Below are 8 films with (001) faces. Their surface energy and mean nearest-neighbour distance were computed at the PET-OMAD-S level with UPET 0.3.1.

| crystal | crystal structure | film | surface energy (J/m²) | mean nearest-neighbour distance (Å) |
|---|---|---|---|---|
| NbIrSi(001) | Pnma | 14.5 Å | 2.885 | 2.4745 |
| Cu6Ag(001) | C2/m | 5.7 Å | 2.083 | 2.4774 |
| Pt(001) | fcc | 6.0 Å | 2.064 | 2.7100 |
| Mg3Zn2O5(001) | Immm | 15.1 Å | 1.667 | 2.0743 |
| RuP4(001) | P-1 | 18.5 Å | 1.597 | 2.2128 |
| ZrO2(001) | I4_1/amd | 13.3 Å | 1.208 | 2.0622 |
| AlGaS3(001) | C2/m | 6.8 Å | 0.690 | 2.2502 |
| CaSO4(001) | Cmcm | 7.0 Å | 0.344 | 1.6182 |

The mean nearest-neighbour distance ranges from 1.6182 Å for CaSO4(001) to 2.7100 Å for Pt(001). So Pt(001) has the largest value, and CaSO4(001) has the smallest. A tendency appears when we sort by the surface energy. As the surface energy becomes higher, the mean nearest-neighbour distance mostly becomes larger. An exception to the trend: NbIrSi(001) has a higher surface energy than Pt(001) (2.885 J/m² against 2.064 J/m²), but a smaller mean nearest-neighbour distance (2.4745 Å against 2.7100 Å).